## Calculated density of states near the Fermi level and work function for a set of films with (110) faces that contain copper

The table below collects the density of states near the Fermi level and work function of 10 films with (110) faces that contain copper, all of which were calculated at the r2SCAN level with GPAW. The geometries entering these calculations stem from an earlier relaxation with PBEsol.

| crystal | crystal structure | film | DOS within 0.2 eV of the Fermi level (states/eV per atom) | work function (eV) |
|---|---|---|---|---|
| AlNiCuRh(110) | Pmm2 | 6.4 Å | 0.784 | 4.880 |
| Al2CuAg(110) | P4mm | 9.9 Å | 0.411 | 4.425 |
| CuIr(110) | P4/mmm | 7.5 Å | 1.591 | 5.176 |
| MgCu(110) | P4mm | 8.8 Å | 0.348 | 3.915 |
| Al2NiCu(110) | P4/mmm | 8.2 Å | 0.351 | 4.805 |
| In4Cu(110) | Ccce | 10.9 Å | 0.363 | 4.209 |
| Al5Cu2(110) | – | 10 Å, Cu at the surface | 0.305 | 4.272 |
| In6CuAg(110) | C2/m | 11.7 Å | 0.390 | 4.090 |
| AlCu(110) | P4/mmm | 7.9 Å | 0.431 | 4.603 |
| CuTe(110) | rock salt | 7.6 Å | 0.614 | 4.868 |

Taken together, the entries show the density of states near the Fermi level growing with the work function in most cases, so that a larger work function mostly goes with a higher density of states near the Fermi level. One departure from the trend concerns Al2NiCu(110) and Al2CuAg(110). Although the work function of Al2NiCu(110) is larger, at 4.805 eV compared with 4.425 eV, its density of states near the Fermi level is lower, 0.351 states/eV per atom against 0.411 states/eV per atom. The comparison of Al5Cu2(110) with In6CuAg(110) also breaks the pattern: with 4.272 eV against 4.090 eV, Al5Cu2(110) has the larger work function of the two, while its density of states near the Fermi level (0.305 states/eV per atom) is lower than that of In6CuAg(110) (0.390 states/eV per atom). The highest density of states near the Fermi level in the set belongs to CuIr(110) (1.591 states/eV per atom), and the lowest to Al5Cu2(110) (0.305 states/eV per atom).